# Calculated maximum gap near the Fermi level and distance to the site's neighbours for point defects in crystals that contain tungsten

In this exercise we look at 7 point defects in crystals that contain tungsten. For each one, the maximum gap near the Fermi level and distance to the site's neighbours were calculated with GFN1-xTB, using tblite 0.8.0.

```
crystal,crystal structure,defect,max. gap near the Fermi level (eV),mean distance to neighbours (Å)
WMoS4,P-6m2,25% V,0.442,2.3638
WMoSe2S2,P-6m2,"Cr-doped, cell of 24 atoms",0.810,2.4138
WMoSe4,–,"12.5% Cr, sheet",1.047,2.4220
W4Se7S,P3m1,"Mo-doped, cell of 36 atoms",0.879,2.5010
WS2,–,"4.17% As, sheet",2.112,2.5070
W4SeS7,P3m1,"As-doped, cell of 48 atoms",1.045,2.5448
WSe2,–,"Mo-doped, sheet, cell of 36 atoms",1.900,2.5517
```

If we sort by maximum gap near the Fermi level, WS2 with 4.17% As comes out on top with 2.112 eV and WMoS4 with 25% V ends up last with 0.442 eV. In most rows, the distance to the site's neighbours is larger when the maximum gap near the Fermi level is larger. This is a tendency rather than a strict rule.

A departure from this is found for WMoSe4 with 12.5% Cr and Mo-doped W4Se7S. Although the maximum gap near the Fermi level of WMoSe4 with 12.5% Cr is larger (1.047 eV versus 0.879 eV), its distance to the site's neighbours is smaller (2.4220 Å versus 2.5010 Å). The 3 crystals that contain molybdenum have a mean maximum gap near the Fermi level of 0.766 eV. For the others, the mean is 1.484 eV.